For 15 crystals of space group Cm, the table gives the mean nearest-neighbour distance and shear modulus that MACE-MPA-0+D3(BJ) calculations in MACE 0.3.16 yield.

| crystal | mean nearest-neighbour distance (Å) | shear modulus (GPa) |
|---|---|---|
| HfPtSnS6 | 2.467 | 25 |
| ScGa2InO6 | 1.950 | 24 |
| Ga3Te2Se | 2.511 | 14 |
| Ga5InTe5Se | 2.573 | 16 |
| Bi4TeSe4O | 2.739 | 12 |
| LaLu5ScAlO12 | 2.034 | 52 |
| ScZn2Al3O8 | 1.903 | 74 |
| In6Te2Se3S | 2.661 | 13 |
| Zn5Te3Se2 | 2.515 | 22 |
| Ga3In3Sb4P2 | 2.539 | 22 |
| HfGeN2O | 1.850 | 44 |
| Zn2Ga3InO8 | 1.972 | 55 |
| Sc2HfSiO7 | 1.826 | 43 |
| Mg6Te5Se | 2.708 | 12 |
| In8Se5S3 | 2.584 | 17 |

- Crystals with a higher shear modulus mostly have a smaller mean nearest-neighbour distance.
- Compare Zn2Ga3InO8 with Sc2HfSiO7: the shear modulus is 55 GPa for Zn2Ga3InO8 and 43 GPa for Sc2HfSiO7, while the mean nearest-neighbour distance is 1.972 Å and 1.826 Å. So the crystal with the higher shear modulus here has the larger mean nearest-neighbour distance.
- Of all entries, Bi4TeSe4O has the largest mean nearest-neighbour distance, at 2.739 Å, and Sc2HfSiO7 the smallest mean nearest-neighbour distance, at 1.826 Å.